The table lists 8 crystals of space group R-3m with their mean nearest-neighbour distance and band gap, calculated with revPBE+D3(BJ) in CP2K.

<table>
<tr><th>crystal</th><th>mean nearest-neighbour distance (Å)</th><th>band gap (eV)</th></tr>
<tr><td>LiHF2</td><td>1.37</td><td>8.330</td></tr>
<tr><td>Mg3ZnO4</td><td>2.11</td><td>3.241</td></tr>
<tr><td>CdCl2</td><td>2.66</td><td>3.489</td></tr>
<tr><td>CuBiSe2</td><td>2.71</td><td>0.000</td></tr>
<tr><td>AuBiSe2</td><td>2.82</td><td>0.000</td></tr>
<tr><td>SrSn2As2</td><td>2.85</td><td>0.000</td></tr>
<tr><td>NaBiSe2</td><td>2.95</td><td>1.160</td></tr>
<tr><td>InBiSe2</td><td>2.99</td><td>0.000</td></tr>
</table>

Although the mean nearest-neighbour distance of CdCl2 (2.66 Å) is close to that of CuBiSe2 (2.71 Å), their band gaps differ clearly: 3.489 eV against 0.000 eV. Comparing any two crystals, the one with the larger mean nearest-neighbour distance usually has the smaller band gap. For NaBiSe2 and CuBiSe2, the mean nearest-neighbour distance is 2.95 Å and 2.71 Å, and the band gap is 1.160 eV and 0.000 eV. Here the crystal with the larger mean nearest-neighbour distance has the larger band gap, against the tendency. The 4 crystals that contain selenium have a mean band gap of 0.290 eV, the others one of 3.765 eV.